# Computed ionisation energy and electron affinity of films that contain nitrogen

We calculated ionisation energy and electron affinity for 8 films that contain nitrogen. The method was SCAN. The program was VASP. The results are listed below. The structures used here come from an earlier relaxation with PBEsol.

```
crystal         crystal structure                    film  ionisation energy (eV)  electron affinity (eV)
Sc3Al2N5(001)                Immm                  15.2 Å                   3.174                   2.221
Sc3AlN4(11-20)               R-3m                   6.2 Å                   3.790                   2.348
ScInN2(110)                P4/mmm                  11.4 Å                   3.881                   3.542
InB3N4(10-10)                   –  9 Å, In at the surface                   4.539                   4.511
GaInN2(010)                    Cm                   6.7 Å                   5.710                   4.588
GaIn3N4(010)                   Cm                   6.9 Å                   5.626                   4.744
NbNO(100)                  I4_1md                   3.9 Å                   7.081                   4.891
Ge3N4(0001)                P6_3/m                   7.7 Å                   6.213                   5.121
```

The ionisation energy ranges from 3.174 eV for Sc3Al2N5(001) to 7.081 eV for NbNO(100). Where the electron affinity is larger, the ionisation energy is usually higher too. GaIn3N4(010) and GaInN2(010) run against this tendency. The electron affinity of GaIn3N4(010) is larger, at 4.744 eV against 4.588 eV. Yet its ionisation energy is lower, at 5.626 eV against 5.710 eV. The mean ionisation energy is 3.615 eV for the 3 crystals that contain scandium. For the remaining crystals it is 5.834 eV.